## Volume per atom, density and band gap of crystals that contain calcium

The following table covers 14 crystals that contain calcium. Their volume per atom, density and band gap are not measured values but results of PBEsol calculations that I carried out with the unnamed code. Unlike the other columns, the mean atomic mass was not calculated but derived from the formula of each crystal.

| crystal | structure | volume per atom (Å³) | density (g/cm³) | mean atomic mass (u) | band gap (eV) |
|---|---|---|---|---|---|
| CaC6 | R-3m | 10.26 | 2.6 | 16 | 0.0 |
| CaMnO3 | cubic perovskite | 10.28 | 4.6 | 29 | 0.0 |
| CaF3 | I4/mmm | 11.12 | 3.6 | 24 | 0.0 |
| KCaInWO6 | F-43m | 13.03 | 6.0 | 47 | 3.1 |
| CaNi5 | P6/mmm | 13.14 | 7.0 | 56 | 0.0 |
| CaCdO2 | P4mm | 13.19 | 5.8 | 46 | 1.0 |
| CaO | NiAs type | 13.65 | 3.4 | 28 | 3.8 |
| CaC2 | C2/m | 15.64 | 2.3 | 21 | 2.1 |
| Ca3SiO | Imma | 20.23 | 2.7 | 33 | 0.0 |
| Ca3GeO | Imma | 20.40 | 3.4 | 42 | 0.0 |
| Ca3SbN | Pm-3m | 22.16 | 3.8 | 51 | 0.3 |
| CaZrAs2 | R-3m | 22.23 | 5.2 | 70 | 0.0 |
| CaS | rock salt | 22.34 | 2.7 | 36 | 2.2 |
| CaSe | I4mm | 25.26 | 3.9 | 60 | 1.9 |

Where one crystal has a higher density than another, its mean atomic mass is in most cases higher too. CaF3 does not fit this tendency: its density is higher than that of CaS (3.6 g/cm³ against 2.7 g/cm³), yet its mean atomic mass is lower (24 u against 36 u).

Density is mean atomic mass over volume per atom, so the heavier atoms of CaS are outweighed by its volume per atom of 22.34 Å³, compared with 11.12 Å³ for CaF3. This makes CaS the less dense crystal. CaMnO3 and Ca3GeO also depart from the tendency. Although the density of CaMnO3 is higher, at 4.6 g/cm³ compared with 3.4 g/cm³ for Ca3GeO, its mean atomic mass (29 u) is lower than that of Ca3GeO (42 u). Although the atoms of Ca3GeO are heavier than those of CaMnO3, Ca3GeO has the lower density, because its volume per atom is 20.40 Å³ compared with 10.28 Å³. The density ranges from 2.3 g/cm³ for CaC2 to 7.0 g/cm³ for CaNi5. PBEsol usually gives band gaps that are smaller than measured.